Computed values for crystals that contain selenium: net spin moment per atom and Fermi velocity

The table summarizes PBEsol results from VASP 6.6.1 for the net spin moment per atom and Fermi velocity of 12 crystals that contain selenium.

| crystal | structure | net moment per atom (μB) | mean Fermi velocity (×10⁵ m/s) |
|---|---|---|---|
| Gd2PSe | R-3m | 0.0 | 4.196 |
| FeCuSe2 | R-3m | 0.7 | 3.721 |
| MnNiSe2 | P-3m1 | 0.8 | 3.667 |
| ZnCrSe2 | P3m1 | 1.0 | 3.012 |
| VCuSeS | Pmm2 | 0.5 | 2.534 |
| MnHgTeSe | P3m1 | 1.2 | 2.479 |
| KMnSe2 | R3m | 1.0 | 2.135 |
| CrFeSe2 | P-3m1 | 0.0 | 1.962 |
| CrCuSe2 | R3m | 0.8 | 1.901 |
| VAgSe2 | R-3m | 0.5 | 1.540 |
| KVSe2 | R3m | 0.5 | 0.947 |
| TbSe | rock salt | 2.8 | 0.742 |

Knowing the net spin moment per atom of a crystal here tells us little about its Fermi velocity. Of the crystals in the table, 3 contain vanadium. Their mean Fermi velocity is 1.674 ×10⁵ m/s, against 2.646 ×10⁵ m/s for the others.